# Record of density of states near the Fermi level, outward shift of the neighbours and maximum shift of a host atom for point defects in crystals that contain lead

The table below lists the density of states near the Fermi level, outward shift of the neighbours and maximum shift of a host atom of 12 point defects in crystals that contain lead, all calculated with r2SCAN in the unnamed plane-wave code.

| crystal | crystal structure | defect | DOS within 0.4 eV of the Fermi level (states/eV per atom) | mean outward shift of neighbours (Å) | max. shift of a host atom (Å) |
|---|---|---|---|---|---|
| Ba3HfPb2O9 | P4/mmm | Hf-on-Ba antisite (site 2 of 2), cell of 30 atoms | 0.105 | -0.33 | 0.5 |
| GePb3C2 | P3m1 | Pb vacancy (next to 1 C), cell of 23 atoms | 0.276 | -0.10 | 0.8 |
| CdPbTe2 | R-3m | Pb-on-Te antisite, cell of 28 atoms | 0.168 | 0.03 | 0.3 |
| SiGe2Pb | Cm | Pb vacancy (site 2 of 2), cell of 31 atoms | 0.257 | -0.47 | 0.6 |
| Ti4HgPbC2 | P-6m2 | Ti vacancy (site 2 of 2), cell of 31 atoms | 0.506 | 0.11 | 0.1 |
| CaRuPb2O6 | R-3 | Pb vacancy, cell of 29 atoms | 0.260 | 0.16 | 0.2 |
| GePb4C3 | P-4m2 | C vacancy (site 1 of 2), cell of 31 atoms | 0.226 | -0.19 | 0.5 |
| Ag5Pb2O6 | P-31m | Ag-on-Pb antisite, cell of 26 atoms | 0.145 | 0.04 | 0.4 |
| Si2Pb3C | I-4m2 | Pb vacancy (next to 4 Si), cell of 29 atoms | 0.230 | -1.13 | 1.2 |
| GePb2 | I-4m2 | Ge-on-Pb antisite (next to 2 Ge and 2 Pb), cell of 30 atoms | 0.237 | -0.22 | 0.2 |
| Li7Pb2 | Cmmm | Li-on-Pb antisite (next to 13 Li and 1 Pb), cell of 36 atoms | 0.208 | 0.07 | 0.1 |
| BaNb2PbO6 | P4/mmm | O vacancy (site 2 of 2), cell of 29 atoms | 0.300 | 0.00 | 0.5 |

The 4 crystals that contain carbon had a mean maximum shift of a host atom of 0.7 Å. The others had a mean of 0.3 Å. A larger outward shift of the neighbours tended to go with a smaller maximum shift of a host atom in this table. One case ran the other way: the Pb vacancy in GePb3C2, with the larger outward shift of the neighbours (-0.10 Å against -0.33 Å for the Hf-on-Ba antisite in Ba3HfPb2O9), had a maximum shift of a host atom of 0.8 Å, larger than the 0.5 Å of the Hf-on-Ba antisite in Ba3HfPb2O9. For the O vacancy in BaNb2PbO6 and the Ge-on-Pb antisite in GePb2 the tendency did not hold either. The outward shift of the neighbours was 0.00 Å for the O vacancy in BaNb2PbO6 and -0.22 Å for the Ge-on-Pb antisite in GePb2, so the outward shift of the neighbours of the O vacancy in BaNb2PbO6 was larger. The maximum shift of a host atom was 0.5 Å for the O vacancy in BaNb2PbO6 and 0.2 Å for the Ge-on-Pb antisite in GePb2, so the maximum shift of a host atom of the O vacancy in BaNb2PbO6 was larger.